Results for crystals with the fcc structure: Fermi velocity and density of states near the Fermi level

Below are Fermi velocity and density of states near the Fermi level of 8 crystals with the fcc structure, all computed with PBE using FLEUR. These calculations use structures relaxed with r2SCAN.

| crystal | mean Fermi velocity (×10⁵ m/s) | DOS within 0.2 eV of the Fermi level (states/eV per atom) |
|---|---|---|
| Pd | 2.832 | 2.18 |
| Ir | 7.723 | 0.94 |
| Co | 3.733 | 1.17 |
| Ru | 6.846 | 1.08 |
| Al | 14.882 | 0.38 |
| Rh | 6.063 | 1.31 |
| Cs | 5.629 | 1.25 |
| Ni | 2.880 | 1.63 |

- Crystals whose Fermi velocity is higher tend to have a lower density of states near the Fermi level.
- An exception: Rh has the higher Fermi velocity (6.063 ×10⁵ m/s against 3.733 ×10⁵ m/s for Co) but a higher density of states near the Fermi level (1.31 states/eV per atom against 1.17 states/eV per atom).
- Of all entries, Al has the highest Fermi velocity, at 14.882 ×10⁵ m/s, and Pd the lowest, at 2.832 ×10⁵ m/s.